This entry collects mean nearest-neighbour distance, surface energy and work function of 6 films that contain palladium, each obtained with r2SCAN+D3(BJ)-ATM in the unnamed code.

| crystal | crystal structure | film | mean nearest-neighbour distance (Å) | surface energy (J/m²) | work function (eV) |
|---|---|---|---|---|---|
| Pd4Mo(10-11) | R-3m | 9.5 Å | 2.666 | 2.2 | 4.68 |
| ZrPd7As2(100) | I4/mmm | 8.1 Å | 2.542 | 1.6 | 4.53 |
| CuPd3Sn4(10-10) | P-3m1 | 3.6 Å | 2.564 | 1.1 | 4.53 |
| PdGe(001) | Pnma | 6.2 Å | 2.480 | 1.5 | 4.44 |
| PdPt2(110) | I4/mmm | 5.9 Å | 2.722 | 2.2 | 5.46 |
| PdPt(101) | P4/mmm | 6.7 Å | 2.713 | 1.9 | 5.49 |

- In general, the work function is larger where the mean nearest-neighbour distance is larger.
- PdPt2(110) and PdPt(101) go against this tendency: PdPt2(110) has the larger mean nearest-neighbour distance (2.722 Å against 2.713 Å), yet its work function is smaller (5.46 eV against 5.49 eV).
- The work functions span 4.44 eV (PdGe(001)) to 5.49 eV (PdPt(101)).